### Data brief on crystals that contain boron: band gap, lattice thermal conductivity at 300 K and effective hole mass

Below are the band gap, lattice thermal conductivity at 300 K and effective hole mass of 6 crystals that contain boron, each calculated with PBEsol using VASP.

<table>
<tr><th>crystal</th><th>structure</th><th>band gap (eV)</th><th>lattice thermal conductivity at 300 K (W/(m K))</th><th>hole mass (mₑ)</th></tr>
<tr><td>RbBe2BO3F2</td><td>R32</td><td>6.065</td><td>3</td><td>2.51</td></tr>
<tr><td>CsBe2BO3F2</td><td>R32</td><td>6.063</td><td>3</td><td>2.48</td></tr>
<tr><td>CaSnB2O6</td><td>R-3</td><td>3.916</td><td>10</td><td>2.44</td></tr>
<tr><td>InBN2</td><td>P-4m2</td><td>0.771</td><td>40</td><td>0.29</td></tr>
<tr><td>Al2BP3</td><td>I-4m2</td><td>0.724</td><td>44</td><td>0.33</td></tr>
<tr><td>B4P3N</td><td>P-43m</td><td>0.439</td><td>172</td><td>0.27</td></tr>
</table>

- Where the effective hole mass is larger, the band gap is usually larger too.
- Al2BP3 and InBN2 do not fit the tendency. With 0.33 mₑ against 0.29 mₑ, Al2BP3 has the larger effective hole mass, while its band gap of 0.724 eV is smaller than the 0.771 eV of InBN2.
- Mean effective hole mass: 2.48 mₑ for the 3 crystals that contain oxygen, 0.30 mₑ for all others.

As is usual for PBEsol, the calculated band gaps are likely smaller than measured values.